Crystals that contain barium, with calculated mean nearest-neighbour distance, density and formation energy

The data cover 12 crystals that contain barium. Their mean nearest-neighbour distance, density and formation energy were computed in MACE at the MACE-MPA-0 level. The mean atomic mass is not a result of the calculations. It follows from the formula.

```json
[
  {"crystal": "Ba3Cu", "structure": "Cmmm", "mean nearest-neighbour distance (Å)": 3.2174, "mean atomic mass (u)": 118.88, "density (g/cm³)": 3.70, "formation energy (eV/atom)": 0.07},
  {"crystal": "BaPbP", "structure": "P-6m2", "mean nearest-neighbour distance (Å)": 3.1014, "mean atomic mass (u)": 125.17, "density (g/cm³)": 6.50, "formation energy (eV/atom)": -0.51},
  {"crystal": "BaTiNi2Sb2", "structure": "R3m", "mean nearest-neighbour distance (Å)": 2.5996, "mean atomic mass (u)": 91.02, "density (g/cm³)": 6.56, "formation energy (eV/atom)": -0.61},
  {"crystal": "BaNi2As2", "structure": "C2/m", "mean nearest-neighbour distance (Å)": 2.5340, "mean atomic mass (u)": 80.91, "density (g/cm³)": 6.57, "formation energy (eV/atom)": -0.65},
  {"crystal": "BaRu3Pb2O9", "structure": "P4/mmm", "mean nearest-neighbour distance (Å)": 2.1620, "mean atomic mass (u)": 66.60, "density (g/cm³)": 8.48, "formation energy (eV/atom)": -1.32},
  {"crystal": "BaNbS3", "structure": "P6_3/mmc", "mean nearest-neighbour distance (Å)": 2.6913, "mean atomic mass (u)": 65.28, "density (g/cm³)": 4.59, "formation energy (eV/atom)": -1.47},
  {"crystal": "Ba2RuBO6", "structure": "Fm-3m", "mean nearest-neighbour distance (Å)": 2.0449, "mean atomic mass (u)": 48.25, "density (g/cm³)": 6.75, "formation energy (eV/atom)": -1.67},
  {"crystal": "BaSrZr2S6", "structure": "P-6m2", "mean nearest-neighbour distance (Å)": 2.7431, "mean atomic mass (u)": 59.98, "density (g/cm³)": 3.85, "formation energy (eV/atom)": -1.69},
  {"crystal": "Ba4S3O", "structure": "Pm-3m", "mean nearest-neighbour distance (Å)": 3.1463, "mean atomic mass (u)": 82.69, "density (g/cm³)": 4.41, "formation energy (eV/atom)": -2.09},
  {"crystal": "BaNaZrBiO6", "structure": "P4_2/mmc", "mean nearest-neighbour distance (Å)": 2.2799, "mean atomic mass (u)": 55.65, "density (g/cm³)": 6.11, "formation energy (eV/atom)": -2.30},
  {"crystal": "Ba3Ta2SnO9", "structure": "P6_3/mmc", "mean nearest-neighbour distance (Å)": 2.1892, "mean atomic mass (u)": 69.11, "density (g/cm³)": 6.77, "formation energy (eV/atom)": -2.84},
  {"crystal": "BaTi2PbO6", "structure": "I4mm", "mean nearest-neighbour distance (Å)": 2.0306, "mean atomic mass (u)": 53.63, "density (g/cm³)": 6.27, "formation energy (eV/atom)": -2.85}
]
```

As a rule, a higher density comes with a smaller mean nearest-neighbour distance. The trend is clear but not strict. BaNi2As2 and BaTi2PbO6 go against this tendency. BaNi2As2 has the higher density of the two (6.57 g/cm³ against 6.27 g/cm³). Yet its mean nearest-neighbour distance is larger (2.5340 Å against 2.0306 Å). Split the table by whether the crystals contain sulfur. The 3 that do have a mean density of 4.28 g/cm³. The others average 6.41 g/cm³.

Calculations of this kind do not show whether all of these crystals can be made. Some of them exist only on paper.